Crystals that contain bismuth and their Fermi velocity and volume per atom

Here are 7 crystals that contain bismuth. The columns show Fermi velocity and volume per atom. These are calculated values. The method is r2SCAN, and the program is the unnamed code. The mean atomic mass is known from the formula alone. The calculations do not produce it.

\begin{tabular}{lrrrr}
\hline
crystal & structure & mean Fermi velocity (×10⁵ m/s) & volume per atom (Å³) & mean atomic mass (u) \\
\hline
TlBi & CsCl type & 10.917 & 30.944 & 207 \\
Hg2BiBr & R-3m & 6.333 & 30.217 & 173 \\
InBi & Pmmn & 11.471 & 29.866 & 162 \\
RhBi & NiAs type & 6.905 & 21.013 & 156 \\
AlInBi2 & R-3m & 8.590 & 28.450 & 140 \\
Ti2TaBi & P4/mmm & 3.346 & 18.803 & 121 \\
Cd2BiCl & R-3m & 7.168 & 28.109 & 117 \\
\hline
\end{tabular}

The mean atomic mass and the volume per atom tend to rise together. A higher mean atomic mass usually comes with a larger volume per atom. Some crystals may not follow. RhBi and AlInBi2 break this trend. RhBi has the higher mean atomic mass of the two, 156 u against 140 u. Yet its volume per atom is smaller: 21.013 Å³ against 28.450 Å³.